Elastic constant C12 and density of states at the Fermi level for a set of crystals that contain silicon

For 7 crystals that contain silicon, the elastic constant C12 and density of states at the Fermi level were calculated with PBE using the unnamed code. The results are given below.

| crystal | structure | C12 (GPa) | DOS at the Fermi level (states/eV per atom) |
|---|---|---|---|
| WSi2 | I4/mmm | 114.1 | 0.074 |
| Si3C | P-4m2 | 90.3 | 0.113 |
| WSiGe | I4mm | 122.2 | 0.140 |
| TaSiC2 | P6_3mc | 110.3 | 0.364 |
| NbSiC2 | P6_3mc | 108.6 | 0.448 |
| TaSiC2 | P-4m2 | 87.8 | 0.509 |
| Cr3Si | Pm-3n | 129.1 | 0.724 |

The density of states at the Fermi level varies without clear dependence on the elastic constant C12 in this table.